Computed with r2SCAN (unnamed code): maximum gap near the Fermi level, change in volume per atom and maximum atomic spin moment for 11 point defects in crystals that contain indium.

| crystal | crystal structure | defect | max. gap near the Fermi level (eV) | change in volume (%) | max. spin moment of an atom (μB) |
|---|---|---|---|---|---|
| InGaZnO4 | R3m | V-doped, cell of 28 atoms | 1.369 | -1.9 | 1.69 |
| In2Si2O7 | C2/m | Ge-doped, cell of 33 atoms | 2.193 | -1.0 | 0.27 |
| In2CdO4 | spinel | Zn-doped, cell of 56 atoms | 1.249 | -0.9 | 0.12 |
| CuInS2 | I-42d | W-doped, cell of 40 atoms | 0.302 | -0.9 | 0.60 |
| AlGa2In3N6 | Cm | Cd-doped, cell of 36 atoms | 0.795 | 0.2 | 0.19 |
| In2Ge2O7 | Fd-3m | Ga-doped, cell of 44 atoms | 1.937 | 0.7 | 0.07 |
| Al2Ga3InN6 | Cm | C-doped, cell of 36 atoms | 1.285 | 0.9 | 0.35 |
| GaInO3 | P6_3/mmc | 16.7% Pb | 1.066 | 2.1 | 0.20 |
| Na3InP2O8 | C2/m | Sn-doped, cell of 56 atoms | 2.694 | 3.2 | 0.70 |
| InCuO2 | R-3m | P-doped, cell of 28 atoms | 0.775 | 4.6 | 0.12 |
| TaInO4 | P2/c | 6.25% P | 1.043 | 5.3 | 0.43 |

Here the maximum gap near the Fermi level and the change in volume per atom look unrelated. Sn-doped Na3InP2O8 tops the table in maximum gap near the Fermi level with 2.694 eV, while W-doped CuInS2 sits at the bottom with 0.302 eV.